**Calculated effective electron mass and mean nearest-neighbour distance of sheets that contain germanium**

Here you will find 6 sheets that contain germanium with their effective electron mass and mean nearest-neighbour distance, each value calculated using rev-vdW-DF2 as implemented in CP2K 2026.2.

```
crystal	form	electron mass (mₑ)	mean nearest-neighbour distance (Å)
Ge2SeS	single layer	0.30	2.50
GeSb2Te2Se2	single layer	0.10	2.90
GeSnS4	2 layers	0.25	2.29
GeSb2Te3Se	single layer	0.11	2.96
GeBi2Te4	single layer	0.11	3.06
GeSnPCl	single layer	0.22	2.54
```

There is a general tendency for a larger effective electron mass to go with a smaller mean nearest-neighbour distance. Do not expect it to hold for every pair. The trend does not hold for GeBi2Te4 compared with GeSb2Te2Se2. Although GeBi2Te4 has the larger effective electron mass, 0.11 mₑ against 0.10 mₑ, its mean nearest-neighbour distance of 3.06 Å is larger than the 2.90 Å of GeSb2Te2Se2. The effective electron mass spans a range from 0.10 mₑ for GeSb2Te2Se2 up to 0.30 mₑ for Ge2SeS, which mark the smallest and largest values in the set.